# Layer spacing, mean nearest-neighbour distance and energy above the bulk of sheets that contain tellurium: calculated values

In the table, calculated values of the layer spacing, mean nearest-neighbour distance and energy above the bulk are given for 10 sheets that contain tellurium. The calculations were performed with SevenNet at the SevenNet-l3i5+D3(BJ) level.

```
crystal          form  layer spacing (Å)  mean nearest-neighbour distance (Å)  energy above the bulk (J/m²)
Bi5SbTe9     2 layers            10.1346                               3.0709                           0.5
BiSbTe3      3 layers            10.0923                               3.0590                           0.4
BiSb3Te3Se3  2 layers             9.9109                               2.8813                           0.4
Sb4Te3Se3    3 layers             9.7300                               2.9128                           0.4
Sb2TeSe2     3 layers             9.4991                               2.9073                           0.5
Al2TeSe      3 layers             8.6824                               2.5567                           0.2
In4TeSeS2    2 layers             8.6233                               2.5951                           0.2
GaTeCl       2 layers             7.3553                               2.3547                           0.2
GaTe         2 layers             7.2560                               2.5572                           0.3
MoTe4Br      2 layers             6.5003                               2.7818                           0.4
```

A tendency is observed for the energy above the bulk to be higher where the mean nearest-neighbour distance is larger. BiSbTe3 goes against this: its mean nearest-neighbour distance is larger than that of Sb2TeSe2 (3.0590 Å against 2.9073 Å), yet its energy above the bulk is lower (0.4 J/m² against 0.5 J/m²). The largest mean nearest-neighbour distance in the table is found for Bi5SbTe9 (3.0709 Å), and the smallest for GaTeCl (2.3547 Å).